The effective hole mass and minimum direct gap of 7 crystals of three elements were computed in VASP at the r2SCAN+rVV10 level and are listed here. Before these calculations, all structures had been relaxed with rVV10.

```
crystal    structure  hole mass (mₑ)  minimum direct gap (eV)
HfIn2Se3      P2_1/m           0.256                      0.4
WMo3Se12          Pm           0.491                      0.4
Ge2As2Te5      P-3m1           0.124                      0.4
WMo3S12           Pm           1.074                      1.1
SrSnO2        Cmc2_1           0.466                      1.2
ZrSn3S8        P-3m1           0.747                      1.8
WMo3O12           Pm           1.729                      2.7
```

WMo3O12 has the largest effective hole mass, 1.729 mₑ, while Ge2As2Te5 has the smallest, 0.124 mₑ. Crystals with a larger minimum direct gap mostly have a larger effective hole mass as well.

Compare SrSnO2 with WMo3Se12: the minimum direct gap is 1.2 eV against 0.4 eV, while the effective hole mass is 0.466 mₑ against 0.491 mₑ, so SrSnO2 has the smaller effective hole mass despite the larger minimum direct gap. The effective hole mass decreases step by step along WMo3O12 1.729 mₑ, WMo3S12 1.074 mₑ, WMo3Se12 0.491 mₑ, where only one element changes down a group.